We report the band gaps of 18 crystals that contain gallium, calculated at the PBE+D3 level with CP2K 2026.2. Crystal structures were relaxed beforehand with PBEsol. Mean atomic mass is derived from composition, not from the calculations.

| crystal | structure | band gap (eV) | mean atomic mass (u) |
|---|---|---|---|
| AlGa2N3 | P3m1 | 2.316 | 35 |
| Ga3AlN4 | P3m1 | 2.324 | 37 |
| Al3GaIn2N6 | Cm | 1.676 | 39 |
| BaCaGa4O8 | Imm2 | 3.172 | 42 |
| Al2GaInP4 | Amm2 | 1.391 | 45 |
| GaInO3 | R3c | 1.738 | 47 |
| Al2GaInAsP3 | Pm | 1.226 | 51 |
| Al2Ga2B3As7 | I-4m2 | 0.676 | 54 |
| BaLiGaP2 | I-4m2 | 0.392 | 55 |
| GaInAsN | P3m1 | 0.000 | 68 |
| GaAlSb2 | P-4m2 | 0.700 | 85 |
| Al2GaInSb4 | Cm | 0.471 | 91 |
| Ga4InSb5 | R3m | 0.000 | 100 |
| GaInSb2 | P3m1 | 0.000 | 107 |
| Ga2BiSb | R3m | 0.000 | 118 |
| AlGaBi2 | P3m1 | 0.000 | 129 |
| LiGa3Tl3Bi | P4mm | 0.000 | 130 |
| Ga2Ag3Au3 | P-6m2 | 0.000 | 132 |

Crystals with a larger band gap tend to have a lower mean atomic mass. An exception is BaCaGa4O8, whose band gap of 3.172 eV exceeds that of AlGa2N3 (2.316 eV), yet whose mean atomic mass (42 u) is higher than that of AlGa2N3 (35 u). Among the 3 crystals that contain bismuth, the mean band gap is 0.000 eV. For all others it is 1.072 eV.

Compared with measurements, PBE+D3 usually gives band gaps that are too small.